## Films with (010) faces: ionisation energy, band gap and electron affinity

We now look at 12 films with (010) faces. Their ionisation energy, band gap and electron affinity, as given below, come from rSCAN calculations carried out in VASP 6.6.1. Before these calculations, the structures were relaxed with a different method, PBEsol.

| crystal | crystal structure | film | ionisation energy (eV) | band gap (eV) | electron affinity (eV) |
|---|---|---|---|---|---|
| Ge4SnTe3Se2(010) | Cm | 4.1 Å | 4.770 | 0.78 | 4.0 |
| RbC2N3(010) | Pbcm | 9.8 Å | 6.487 | 4.86 | 1.6 |
| CsRbCu2O4(010) | Amm2 | 10.2 Å | 3.779 | 0.83 | 2.9 |
| Bi2O3(010) | P2_1/c | 16.2 Å | 5.278 | 2.44 | 2.8 |
| GeSnSb2Te3Se2(010) | Cm | 11.8 Å | 4.658 | 0.69 | 4.0 |
| Na2SO4(010) | Fddd | 12.2 Å | 6.835 | 5.12 | 1.7 |
| Sb4Te3Se3(010) | C2/m | 8.3 Å | 5.101 | 1.03 | 4.1 |
| AlIn2SbAs2(010) | Imm2 | 8.6 Å | 4.948 | 0.93 | 4.0 |
| HgPb3Te3Se(010) | Amm2 | 6.1 Å | 4.683 | 0.68 | 4.0 |
| TaVO5(010) | P2_1/m | 9.3 Å | 6.705 | 1.39 | 5.3 |
| Si2GeN4(010) | P2_1/m | 7.4 Å | 6.148 | 1.29 | 4.9 |
| Al4GaAs5(010) | Imm2 | 10.1 Å | 5.532 | 1.06 | 4.5 |

The electron affinity does not follow the band gap in any clear way across this table. Among these crystals, TaVO5(010) has the largest electron affinity, at 5.3 eV, and RbC2N3(010) the smallest electron affinity, at 1.6 eV.